## Crystals of three elements: volume per atom and formation energy

The table below contains 14 crystals of three elements. For each of them it gives the volume per atom and formation energy, which were calculated with PBEsol using VASP 6.6.1.

| crystal | volume per atom (Å³) | formation energy (eV/atom) |
|---|---|---|
| TiAlO3 (R32) | 9.4 | -2.9923 |
| LaBrCl2 (Pm) | 27.1 | -2.3970 |
| CsSrCl3 (cubic perovskite) | 35.4 | -2.3276 |
| ScIn3O6 (Cm) | 12.9 | -2.0805 |
| WMoO5 (Pmc2_1) | 16.7 | -1.9382 |
| GaAlN2 (F-43m) | 10.9 | -1.0553 |
| MnNiSe2 (P-3m1) | 15.8 | -0.3296 |
| VMoC (I-4m2) | 11.6 | -0.2571 |
| Si7GeC8 (R3m) | 10.5 | -0.1872 |
| Li4MoH4 (I4/m) | 9.4 | -0.1406 |
| In4Ni5Cu3 (P3m1) | 13.7 | -0.0468 |
| AlCuIr (half-Heusler) | 14.9 | 0.0502 |
| Si3Ge5C2 (R3m) | 17.3 | 0.4481 |
| ThZn4C4 (I4/m) | 12.7 | 0.7453 |

Comparing the formation energy with the volume per atom across the table, no clear pattern appears.